# Computed longitudinal speed of sound, Poisson's ratio and Young's modulus for crystals of three elements

We calculated the longitudinal speed of sound, Poisson's ratio and Young's modulus of 10 crystals of three elements. The method was PET-OMAD-S, and the runs were done in UPET.

| crystal | structure | longitudinal speed of sound (km/s) | Poisson's ratio | Young's modulus (GPa) |
|---|---|---|---|---|
| AlInS2 | C2/c | 3.28 | 0.2966 | 30 |
| Li2MgAg3 | P-3m1 | 3.50 | 0.3629 | 45 |
| In2BiAs | I-42d | 3.17 | 0.3109 | 47 |
| LiLaGe | P6_3mc | 4.10 | 0.2503 | 76 |
| Al3CuAg | Cm | 5.08 | 0.3478 | 91 |
| Y3AgIr2 | P-3m1 | 3.99 | 0.3425 | 106 |
| Sc3Ag2Ir | P-3m1 | 4.51 | 0.3323 | 113 |
| Sc2AlGa3 | R-3m | 5.50 | 0.2207 | 140 |
| Zn3CdO4 | Pm-3m | 5.97 | 0.3355 | 170 |
| WSi3O8 | Immm | 8.86 | 0.2563 | 403 |

In the table, Li2MgAg3 has the highest Poisson's ratio. That value is 0.3629. At the other end sits Sc2AlGa3, with 0.2207. For these crystals, the Poisson's ratio and the Young's modulus show no clear link.